### Table of elastic constant C33 and elastic constant C11, crystals of three elements

For 13 crystals of three elements, the elastic constant C33 and elastic constant C11 were calculated with PBE in the unnamed code. The values are given below.

```
crystal,structure,C33 (GPa),C11 (GPa)
GeSn5N8,I-4,132.00,115
In2SbAs,R3m,79.92,73
Ga3InO6,R3,272.53,319
TiNbO4,P-42_1m,374.78,267
CdHg2Se3,P3m1,70.56,67
MgCuO3,R-3,206.22,247
Sn3Te2S,P-3m1,63.55,78
PbGeO3,R32,198.27,196
NaSbO3,R-3,83.17,193
Cd2SnSe3,P-3m1,83.96,89
AlCuAg,I4mm,135.35,123
ZrHfBe10,P6/mmm,276.77,257
Si4PbC5,R3m,447.76,380
```

A tendency is seen for the elastic constant C33 to be higher in crystals whose elastic constant C11 is higher. An exception is NaSbO3: its elastic constant C11 is higher than that of GeSn5N8 (193 GPa against 115 GPa), yet its elastic constant C33 is lower (83.17 GPa against 132.00 GPa). The 3 crystals that contain tin have a mean elastic constant C33 of 93.17 GPa, the others one of 214.53 GPa.